The calculations used PBEsol as implemented in VASP. They were carried out for 17 crystals that contain manganese. The table gives the resulting volume per atom, maximum atomic spin moment and density.

| crystal | structure | volume per atom (Å³) | max. spin moment of an atom (μB) | density (g/cm³) |
|---|---|---|---|---|
| Ba3Mn2Se8 | R-3m | 27.4 | 1.9 | 5.4 |
| VMnBi2Br2 | Pm | 25.2 | 3.8 | 7.5 |
| RbKMn2O3 | R-3m | 23.4 | 3.6 | 2.9 |
| MgMnSb2 | P4/nmm | 21.6 | 3.1 | 6.2 |
| MnPtSb | P4/nmm | 19.7 | 3.6 | 10.4 |
| La4Mn3FeSi4 | Pmm2 | 19.6 | 1.9 | 6.3 |
| MnAlPd2 | I4/mmm | 14.2 | 3.7 | 8.6 |
| Mn2Al4CoCu | Pmmm | 12.3 | 2.1 | 5.7 |
| MnCo3 | P4/mmm | 11.0 | 2.9 | 8.8 |
| Mn2CoNi12Pd | I4/mmm | 10.9 | 3.1 | 9.3 |
| ZrMn2GeO6 | R3 | 10.9 | 4.3 | 5.6 |
| Ti2MnPdO6 | R3 | 10.7 | 4.0 | 5.5 |
| MnFeCo3Ni3 | P-4m2 | 10.6 | 2.7 | 9.1 |
| MnFe2Si | Heusler | 10.5 | 2.4 | 7.7 |
| Mn3Co3SO5 | P31m | 10.4 | 3.7 | 6.0 |
| MgMnO2 | C2/m | 10.0 | 4.4 | 4.6 |
| MnCoO2 | P-3m1 | 8.7 | 2.0 | 7.0 |

The volume per atom ranges from 8.7 Å³ for MnCoO2 to 27.4 Å³ for Ba3Mn2Se8. A crystal's volume per atom gives no clear hint of its maximum atomic spin moment in this set.

The volume per atom is almost equal for MnCo3 and ZrMn2GeO6, at 11.0 Å³ and 10.9 Å³. The maximum atomic spin moment is not. It is 2.9 μB for MnCo3 and 4.3 μB for ZrMn2GeO6. Taken together, the 6 crystals that contain cobalt average 10.7 Å³ in volume per atom. The remaining crystals average 17.6 Å³.